### Table of crystals of space group R3 with minimum direct gaps

The numbers below are calculated, not measured: minimum direct gaps for 14 crystals of space group R3, obtained with PBE in GPAW 26.7.0. Before these calculations, the structures had been relaxed with a different method, PBEsol. The mean atomic mass is listed for reference. It is fixed by the composition, not computed.

```json
[
  {"crystal": "Ga5InP6", "minimum direct gap (eV)": 1.308, "mean atomic mass (u)": 54.1},
  {"crystal": "Cd6TeSe5", "minimum direct gap (eV)": 0.601, "mean atomic mass (u)": 99.7},
  {"crystal": "Ga5InAs6", "minimum direct gap (eV)": 0.289, "mean atomic mass (u)": 76.1},
  {"crystal": "YAlGa2O6", "minimum direct gap (eV)": 3.510, "mean atomic mass (u)": 35.1},
  {"crystal": "Mg2TiGeO6", "minimum direct gap (eV)": 3.369, "mean atomic mass (u)": 26.5},
  {"crystal": "ScGa2InO6", "minimum direct gap (eV)": 3.050, "mean atomic mass (u)": 39.5},
  {"crystal": "Na2HfMoO6", "minimum direct gap (eV)": 1.843, "mean atomic mass (u)": 41.6},
  {"crystal": "ZrZn2GeO6", "minimum direct gap (eV)": 3.236, "mean atomic mass (u)": 39.1},
  {"crystal": "AlGaO3", "minimum direct gap (eV)": 4.085, "mean atomic mass (u)": 28.9},
  {"crystal": "Li7BiO6", "minimum direct gap (eV)": 2.375, "mean atomic mass (u)": 25.3},
  {"crystal": "Cu6Hg3As4S12", "minimum direct gap (eV)": 0.411, "mean atomic mass (u)": 66.7},
  {"crystal": "Ga5InN6", "minimum direct gap (eV)": 1.490, "mean atomic mass (u)": 45.6},
  {"crystal": "ScAl2BiO6", "minimum direct gap (eV)": 3.046, "mean atomic mass (u)": 40.4},
  {"crystal": "LiV2HO6", "minimum direct gap (eV)": 2.234, "mean atomic mass (u)": 20.6}
]
```

- There is a general tendency for the minimum direct gap to be smaller when the mean atomic mass is higher, but it is a tendency, not a strict rule.
- Compare YAlGa2O6 with LiV2HO6. Although YAlGa2O6 has the higher mean atomic mass, 35.1 u against 20.6 u, its minimum direct gap of 3.510 eV is larger than that of LiV2HO6, 2.234 eV.
- Take Ga5InN6 1.490 eV, Ga5InP6 1.308 eV, Ga5InAs6 0.289 eV. Only one element changes, moving down the periodic table, and the minimum direct gap goes down at each step.